Scope: 20 point defects in crystals that contain nitrogen. Quantities: density of states near the Fermi level and defect formation energy. Method: r2SCAN, run in the unnamed plane-wave code.

```
crystal      crystal structure                                                                  defect  DOS within 0.4 eV of the Fermi level (states/eV per atom)  defect formation energy (eV)
HfTi4N5                   R-3m                               N vacancy (site 2 of 3), cell of 39 atoms                                                      0.398                          3.12
Nb4WCN4                   P3m1                              Nb vacancy (site 2 of 4), cell of 39 atoms                                                      0.145                          3.79
In4SbPN2                    Cm                                             P vacancy, cell of 31 atoms                                                      0.129                         −0.02
Zr2Hf3N5                  R-3m                              N vacancy (next to 6 Zr), cell of 29 atoms                                                      0.302                          3.48
Hf6Al2CN                  C2/m                      Hf vacancy (next to 1 C and 1 N), cell of 29 atoms                                                      0.533                          4.18
Zr3NbC2N2                 R-3m                                     Zr-on-Nb antisite, cell of 32 atoms                                                      0.297                         −0.64
WMoN2                     P3m1                                        C interstitial, cell of 37 atoms                                                      0.414                          0.60
HfNbCN                     R3m                                            Nb vacancy, cell of 27 atoms                                                      0.243                          3.05
MoN                     P6_3mc                               N vacancy (site 2 of 2), cell of 47 atoms                                                      0.369                          2.29
Hf2InN                P6_3/mmc                                        C interstitial, cell of 33 atoms                                                      0.322                          1.45
ZrHf2TiC2N2             P4/mmm                                            Hf vacancy, cell of 31 atoms                                                      0.239                          6.49
Ta5NbN6                     Pm                               N vacancy (site 6 of 6), cell of 23 atoms                                                      0.213                          3.64
HfTi2NbN4                 C2/m                                     Ti-on-Nb antisite, cell of 32 atoms                                                      0.396                         −1.46
TiNbCN                    C2/m                                     Ti-on-Nb antisite, cell of 32 atoms                                                      0.339                         −1.15
Hf2Ti2NbN5                 R3m                               N vacancy (site 1 of 5), cell of 39 atoms                                                      0.363                          3.14
HfN                     I4/mmm  Hf vacancy, +0.75% biaxial strain in the (001) plane, cell of 31 atoms                                                      0.282                         −2.06
WMo7N8                    Pmm2                              Mo vacancy (site 1 of 5), cell of 31 atoms                                                      0.331                          1.08
Mn6ZnGeN2               P4/mmm                                     Zn-on-Ge antisite, cell of 40 atoms                                                      0.493                         −0.52
Zr3Ti4N7                  C2/m                       Zr-on-Ti antisite (site 1 of 2), cell of 42 atoms                                                      0.395                          0.03
Ti3AlN4                   P3m1                                            Al vacancy, cell of 31 atoms                                                      0.377                          2.42
```

Sorting by density of states near the Fermi level gives no clear ordering of the defect formation energy. The defect formation energy is highest for the Hf vacancy in ZrHf2TiC2N2, at 6.49 eV, and lowest for the Hf vacancy in HfN, at −2.06 eV. With a density of states near the Fermi level of 0.398 states/eV per atom for the N vacancy in HfTi4N5 and 0.396 states/eV per atom for the Ti-on-Nb antisite in HfTi2NbN4, the two are almost equal in density of states near the Fermi level. Their defect formation energy, at 3.12 eV and −1.46 eV, is not. The energies given are for neutral defects. Atoms added or removed are exchanged with the pure elements.